## Calculated minimum direct gap and formation energy of crystals of three elements

For 11 crystals of three elements, the table gives the minimum direct gap and formation energy obtained from PBEsol calculations in Quantum ESPRESSO. The column of mean atomic mass needs no calculation, since it follows from the formula.

```
crystal   structure  mean atomic mass (u)  minimum direct gap (eV)  formation energy (eV/atom)
TiSiO4         P2_1                  23.3                     3.74                      -2.932
ZnAl2O4      spinel                  26.2                     3.98                      -2.702
Al3InO6         R-3                  29.2                     3.82                      -2.694
ZrSO          P2_13                  46.4                     3.04                      -2.620
Na2PtF6       P-3m1                  39.4                     2.39                      -2.019
MgZn2O3      P6_3mc                  33.8                     1.33                      -1.874
Ga2CdO4         R3m                  45.1                     1.52                      -1.640
BaCN2          R-3m                  44.3                     3.82                      -0.847
Zn7Se2S5      I-4m2                  55.4                     1.72                      -0.771
Zr3Sn3N8       R-3m                  53.0                     1.76                      -0.716
HfGeTe4      Cmc2_1                 126.9                     0.23                      -0.461
```

- At 3.98 eV, the minimum direct gap of ZnAl2O4 is the largest in the set. That of HfGeTe4, 0.23 eV, is the smallest.
- Where the minimum direct gap is larger, the formation energy is usually lower.
- The tendency does not hold for BaCN2 and Na2PtF6. Of the two, BaCN2 has the larger minimum direct gap (3.82 eV against 2.39 eV), while its formation energy is higher: -0.847 eV/atom against -2.019 eV/atom.
- Also at odds with the tendency are Zr3Sn3N8 and MgZn2O3. With 1.76 eV against 1.33 eV, Zr3Sn3N8 has the larger minimum direct gap, while its formation energy is higher (-0.716 eV/atom compared with -1.874 eV/atom for MgZn2O3).